Below are the distance to the site's neighbours and density of states near the Fermi level of 6 point defects in crystals that contain niobium. Each value comes from an r2SCAN calculation carried out in VASP.

| crystal | crystal structure | defect | mean distance to neighbours (Å) | DOS within 0.4 eV of the Fermi level (states/eV per atom) |
|---|---|---|---|---|
| NbRh | P4/mmm | Mo-doped, cell of 32 atoms | 2.7556 | 0.8 |
| Nb2InC | P6_3/mmc | 12.5% Cd | 3.1167 | 0.4 |
| NbMoCN | P3m1 | 11.1% Sb | 2.3589 | 0.4 |
| Nb2PC | P6_3/mmc | 12.5% As | 2.6275 | 0.3 |
| TiNbC2 | R-3m | 25% B | 2.2516 | 0.3 |
| Ta2NbN3 | P-62c | 8.33% V | 2.1412 | 0.1 |

Crystals with a larger distance to the site's neighbours tend to have a higher density of states near the Fermi level as well. One exception is Nb2InC with 12.5% Cd, which has a larger distance to the site's neighbours than Mo-doped NbRh (3.1167 Å against 2.7556 Å) but a lower density of states near the Fermi level (0.4 states/eV per atom against 0.8 states/eV per atom). The density of states near the Fermi level ranges from 0.1 states/eV per atom for Ta2NbN3 with 8.33% V up to 0.8 states/eV per atom for Mo-doped NbRh.